## Calculated Fermi velocity and density of states near the Fermi level for crystals of two elements

The Fermi velocity and density of states near the Fermi level in the following table were computed in Quantum ESPRESSO with PW91, for 11 crystals of two elements. I should mention that the geometries were relaxed with PBEsol before these calculations were done. Unlike the other columns, the mean atomic mass was not calculated but taken from the formula.

```
crystal,structure,mean Fermi velocity (×10⁵ m/s),DOS within 0.2 eV of the Fermi level (states/eV per atom),mean atomic mass (u)
SnSb,rock salt,13.576,0.4,120.2
PdBi,NiAs type,8.656,0.5,157.7
AlRu,CsCl type,5.643,0.8,64.0
RuMo,WC type,5.146,0.9,98.5
LaPd,Cmcm,4.952,0.8,122.7
LaAu,Cmcm,4.398,0.7,167.9
NbC,WC type,3.738,0.8,52.5
TiCd,P4/nmm,3.576,0.6,80.1
MoN,wurtzite,3.355,0.6,55.0
NbP,WC type,3.073,0.3,61.9
AlCo,CsCl type,2.985,0.4,43.0
```

- There is a general tendency for the mean atomic mass and the Fermi velocity to rise together, though not in every case.
- Compare LaAu and SnSb: the mean atomic mass is higher for LaAu (167.9 u, against 120.2 u), but the Fermi velocity is lower (4.398 ×10⁵ m/s, against 13.576 ×10⁵ m/s).
- SnSb has the highest Fermi velocity in the table, 13.576 ×10⁵ m/s, and AlCo the lowest, 2.985 ×10⁵ m/s.